### Results for crystals of space group Pm-3n: volume per atom and density

The table lists volume per atom and density for 15 crystals of space group Pm-3n. We compute all values with RPBE in the unnamed code.

| crystal | volume per atom (Å³) | density (g/cm³) |
|---|---|---|
| Cs | 132.41 | 1.67 |
| Na | 39.69 | 0.96 |
| Tl | 34.03 | 9.97 |
| Lu | 32.21 | 9.02 |
| Te | 30.02 | 7.06 |
| In | 29.61 | 6.44 |
| Se | 21.48 | 6.11 |
| Ge | 20.43 | 5.90 |
| Ti | 18.09 | 4.39 |
| Al | 17.25 | 2.60 |
| Mo | 16.25 | 9.81 |
| Si | 15.03 | 3.10 |
| Ru | 14.45 | 11.62 |
| V | 14.04 | 6.03 |
| Ni | 11.48 | 8.49 |

The density spans from 0.96 g/cm³ for Na to 11.62 g/cm³ for Ru. In this table the volume per atom and the density show no clear relation. The density follows from two numbers: the mean atomic mass and the volume per atom. Dividing the first, in u, by the second, in Å³, and multiplying by 1.6605 gives g/cm³.